### Calculated formation energy and Debye temperature for crystals that contain nitrogen

Each row is one of 10 crystals that contain nitrogen. The columns hold the formation energy and Debye temperature. We calculated them in VASP 6.6.1 with r2SCAN.

```
crystal           formation energy (eV/atom)  elastic Debye temperature (K)
YSc2GaN4 (R-3m)                      -1.5868                            642
CdCN2 (R-3m)                         -0.0661                            315
AlGaPN (Pmm2)                        -0.6275                            586
ZrCrN2 (P4/mmm)                      -1.3559                            724
Sc5InN6 (P4/mmm)                     -1.8202                            795
Sc3InN4 (C2/m)                       -1.6227                            735
TiPN3 (Amm2)                         -1.0352                            642
InN (wurtzite)                       -0.1281                            384
Hf3InN4 (Pm-3m)                      -1.3406                            466
YScN2 (P4/mmm)                       -2.0351                            735
```

The highest Debye temperature belongs to Sc5InN6 (795 K). The lowest Debye temperature belongs to CdCN2 (315 K). Crystals with a higher formation energy tend to have a lower Debye temperature. AlGaPN and Hf3InN4 break the pattern. AlGaPN has the higher formation energy, at -0.6275 eV/atom against -1.3406 eV/atom. Its Debye temperature, 586 K, is higher than the 466 K of Hf3InN4. Among the crystals that contain scandium, 4 in all, the mean Debye temperature is 727 K. Among the others it is 520 K. The formation energy of ZrCrN2 is -1.3559 eV/atom, that of Hf3InN4 is -1.3406 eV/atom. These are close. Yet the Debye temperature is 724 K for ZrCrN2 and 466 K for Hf3InN4.